**The maximum atomic spin moments of crystals that contain strontium as calculated**

The maximum atomic spin moments shown in the table for 18 crystals that contain strontium are not measured but computed, using WC as implemented in SIESTA. The structures used here were not relaxed with the same method but had been relaxed beforehand with PBEsol. While the other values are calculated, the mean atomic mass simply follows from the chemical formula of each crystal.

| crystal | structure | mean atomic mass (u) | max. spin moment of an atom (μB) |
|---|---|---|---|
| SrFePbBiO6 | F-43m | 66 | 2.5 |
| SrRu2PbO6 | I-42m | 59 | 1.0 |
| BaSrFeBiO6 | F-43m | 59 | 2.5 |
| Sr2CuWO6 | Fm-3m | 52 | 0.0 |
| BaSrZrRuO6 | Pmmm | 51 | 1.0 |
| Sr2MnS4 | I4/mmm | 51 | 2.9 |
| Sr2CrWO6 | Fm-3m | 51 | 2.2 |
| SrRuO3 | I4/mcm | 47 | 1.1 |
| Sr2ZrRuO6 | I4/m | 46 | 1.3 |
| Sr2ZrRuO6 | P4/mmm | 46 | 0.9 |
| Sr2MnO4 | I4/mmm | 42 | 2.5 |
| SrCaZrRuO6 | I-4 | 42 | 1.3 |
| Sr2VO4 | I4/mmm | 41 | 0.7 |
| Sr2CoNiO6 | P4/mmm | 39 | 1.9 |
| SrZrFe2O6 | P4/mmm | 39 | 2.1 |
| Sr2MnCoO6 | P4/mmm | 39 | 2.5 |
| Sr2CrCoO6 | P4/mmm | 38 | 1.8 |
| Sr2TiFeO6 | P4/mmm | 37 | 2.7 |

The two ends of the table in maximum atomic spin moment are Sr2MnS4, with 2.9 μB, and Sr2CuWO6, with 0.0 μB, the former having the largest maximum atomic spin moment and the latter the smallest maximum atomic spin moment. No clear trend emerges when the maximum atomic spin moment is set against the mean atomic mass for the crystals listed here. Although Sr2CuWO6 and Sr2MnS4 hardly differ in mean atomic mass (52 u and 51 u), they are clearly apart in maximum atomic spin moment, the values being 0.0 μB for Sr2CuWO6 and 2.9 μB for Sr2MnS4.